**Calculated formation energy and maximum atomic spin moment of crystals of space group Ama2 that contain oxygen**

For 10 crystals of space group Ama2 that contain oxygen, the formation energy and maximum atomic spin moment were calculated with PBE+U using VASP 6.6.1 and are given below.

| crystal | formation energy (eV/atom) | max. spin moment of an atom (μB) |
|---|---|---|
| Na2Mn2Si2O7 | −2.644 | 4.6 |
| Li2Mn2Ge2O7 | −2.135 | 4.6 |
| KMnAgO2 | −1.262 | 4.5 |
| Fe2PbSb3O8 | −1.686 | 4.3 |
| CrIn2Fe3O9 | −1.883 | 4.2 |
| Co2PbSb3O8 | −1.560 | 3.0 |
| Li2Co2Ge2O7 | −1.925 | 2.7 |
| Na2Co2Ge2O7 | −1.897 | 2.7 |
| K2Co2Ge2O7 | −1.900 | 2.7 |
| Na2Ni2Si2O7 | −2.357 | 1.8 |

The highest formation energy in the table is found for KMnAgO2 (−1.262 eV/atom), the lowest for Na2Mn2Si2O7 (−2.644 eV/atom). Within this set, the maximum atomic spin moment gives no clear indication of the formation energy.

These results do not indicate whether every crystal listed can be made, and some of the crystals exist only on paper.